This report covers 12 crystals that contain phosphorus. Their volume per atom and shear modulus were obtained from PET-OMat-S calculations carried out in UPET and are given in the following table.

| crystal | structure | volume per atom (Å³) | shear modulus (GPa) |
|---|---|---|---|
| Y2Sc3InP6 | Cm | 20.64 | 48.2 |
| GaIn4As3P2 | Imm2 | 27.06 | 30.1 |
| Al5As3P2 | I-4m2 | 22.43 | 41.9 |
| Mo3As2P | P-62c | 15.69 | 119.8 |
| AlGa2BP2N2 | Pm | 13.81 | 80.2 |
| Li2TaPO6 | R3 | 9.09 | 133.1 |
| VMoP2 | P3m1 | 13.91 | 130.1 |
| Ga5BP6 | P3m1 | 19.28 | 52.0 |
| Y3ZnTlAsP3 | R3m | 31.01 | 10.7 |
| Ca3AgAu2Sb2P | Pm | 23.35 | 23.4 |
| Sr4Sn2BiSbP4 | I4mm | 29.73 | 20.4 |
| Hf5P2CN2 | Cm | 14.45 | 102.9 |

Of the crystals in the table, Li2TaPO6 has the highest shear modulus, at 133.1 GPa, and Y3ZnTlAsP3 the lowest, at 10.7 GPa. On the whole, shear modulus and volume per atom move in opposite directions across the table, although individual crystals depart from this. The comparison of Mo3As2P with AlGa2BP2N2 runs against this tendency. Although the shear modulus of Mo3As2P is higher, at 119.8 GPa compared with 80.2 GPa, its volume per atom of 15.69 Å³ is larger than the 13.81 Å³ of AlGa2BP2N2. These calculations leave open whether all of the crystals can actually be made, and some of them have so far existed only on paper.